Table of densities of states near the Fermi level, crystals of two elements

For 11 crystals of two elements, densities of states near the Fermi level were computed. The method was BEEF-vdW, and the program was VASP. The table shows the results. Before these calculations, the structures had been relaxed with r2SCAN. Unlike the other values, the mean atomic mass is fixed by the formula.

```
crystal               DOS within 0.2 eV of the Fermi level (states/eV per atom)  mean atomic mass (u)
Ni4Mo (I4/m)                                                               1.03                 66.14
RuW (Imma)                                                                 1.08                142.45
Ti3Sn (P6_3/mmc)                                                           1.13                 65.58
Al2Pt (antifluorite)                                                       0.40                 83.01
VGe2 (P6_222)                                                              0.64                 65.40
VRu (Imma)                                                                 0.95                 76.01
MnRu (Imma)                                                                1.01                 78.00
Pd2Te3 (R-3)                                                               0.58                119.13
Zn3Ru (I4/mmm)                                                             0.45                 74.30
CoMo2 (I4/mcm)                                                             1.12                 83.61
NbW8 (I4/mmm)                                                              0.42                173.74
```

In this table, the mean atomic mass does not follow the density of states near the Fermi level in any clear way. Ti3Sn has the highest density of states near the Fermi level in the table, 1.13 states/eV per atom. The lowest density of states near the Fermi level belongs to Al2Pt, with 0.40 states/eV per atom.